Using the unnamed code with PBEsol, we computed the minimum direct gap, density and minimum optical phonon frequency of 10 crystals of space group P6_3mc. The results are listed in the table.

```
crystal,minimum direct gap (eV),density (g/cm³),min. optical phonon at Γ (cm⁻¹)
SiGe,0.66,3.940,49.8
Zn2GeO3,0.99,5.314,-46.2
SiSn,0.33,4.528,34.9
TiGeO4,4.41,2.257,-50.2
Ga3InN4,1.12,6.409,101.0
Al2InN3,1.28,4.839,58.9
YScCO,1.24,4.466,77.1
Mg2Pt3O8,1.12,8.596,63.1
YAlCO,2.12,4.524,101.8
NaMgP,0.79,1.765,60.9
```

- TiGeO4 came out with the largest minimum direct gap, 4.41 eV, and SiSn with the smallest minimum direct gap, 0.33 eV.
- I looked for a link between minimum optical phonon frequency and minimum direct gap but found none that was clear in these data.
- Splitting the table into the 5 crystals that contain oxygen and the rest gave a mean minimum direct gap of 1.98 eV for the first group and 0.84 eV for the second.

A negative entry in the phonon table marked an imaginary frequency. We took this to mean that the structure was not stable as it was set up.